Below are Debye temperature, density, lattice parameter a and Poisson's ratio for 20 crystals of space group Pm-3m that contain tellurium. Every value is a calculated result. The calculations used PET-OMAD-S and were run in UPET 0.3.1.

```
crystal   elastic Debye temperature (K)  density (g/cm³)  a (Å)  Poisson's ratio
K8TeSe3                           178.2              2.4  7.730            0.291
Li8Te3S                           296.0              3.2  6.254            0.222
Ca4TeS3                           371.2              3.2  5.828            0.233
Ca4TeSe3                          299.1              4.1  5.986            0.232
Ca4Te3Se                          261.5              4.3  6.195            0.213
Sr4Te3Se                          217.6              4.9  6.510            0.258
BaSr3Te4                          193.7              5.0  6.702            0.261
Ba4Te3Se                          173.7              5.2  6.860            0.279
Sr3SnTe4                          201.4              5.3  6.530            0.261
Sr3PbTe4                          187.6              5.7  6.568            0.259
Ba3PbTe4                          159.1              5.9  6.836            0.287
La4TeS3                           216.0              6.0  5.999            0.388
SrSn3Te4                          194.5              6.1  6.382            0.281
La3PbTe4                          147.2              7.2  6.405            0.397
BaPb3Te4                          157.5              7.4  6.591            0.308
SrPb3Te4                          162.6              7.4  6.493            0.273
SnPb3Te4                          169.0              7.9  6.407            0.294
Pb4Te3S                           170.1              8.1  6.333            0.294
Pb4Te3Se                          164.6              8.3  6.371            0.301
Pb4TeSe3                          171.2              8.3  6.204            0.301
```

As a rule, the Poisson's ratio is lower in crystals whose Debye temperature is higher. The tendency does not hold for every pair. For La4TeS3, the Debye temperature is higher than for SrPb3Te4 (216.0 K and 162.6 K), but the Poisson's ratio is higher (0.388 and 0.273). Consider the 3 crystals that contain calcium. Their Poisson's ratio averages 0.226. The remaining crystals average 0.291. Going down the group in the series Ca4Te3Se 0.213, Sr4Te3Se 0.258, Ba4Te3Se 0.279, the Poisson's ratio increases at every step.